This entry collects the minimum direct gap and density of 12 crystals of space group Cm. The values are results of PBEsol calculations performed with GPAW.

```
crystal       minimum direct gap (eV)  density (g/cm³)
Ge2Bi2Te3Se2                      0.2             6.97
InAlSb2                           0.5             6.49
B2SbAs                            0.6             5.81
Zn3CdHgTe5                        0.6             6.32
Na2ZnSnSe3S                       0.6             4.18
Mg2ZnHgTe4                        0.9             5.32
Zn3PbTe2Se2                       1.2             6.16
Zn2Be2Te3S                        1.3             5.18
Zn4Se3S                           1.4             5.11
Al2GaInP4                         1.7             3.48
NaLiY2S4                          1.7             3.36
MgZn2CdS4                         1.9             3.85
```

As a rule, the density and the minimum direct gap move in opposite directions in this table, although individual crystals may depart from this. An exception is found in Zn3PbTe2Se2 and Na2ZnSnSe3S. The density of Zn3PbTe2Se2 is higher (6.16 g/cm³ against 4.18 g/cm³), but its minimum direct gap, at 1.2 eV, is larger than that of Na2ZnSnSe3S, at 0.6 eV. Of the crystals listed, 5 contain sulfur. Their mean density is 4.34 g/cm³, compared with 5.79 g/cm³ for the others.

Whether each of these crystals can actually be prepared is not established by such calculations. Some are known only as theoretical structures.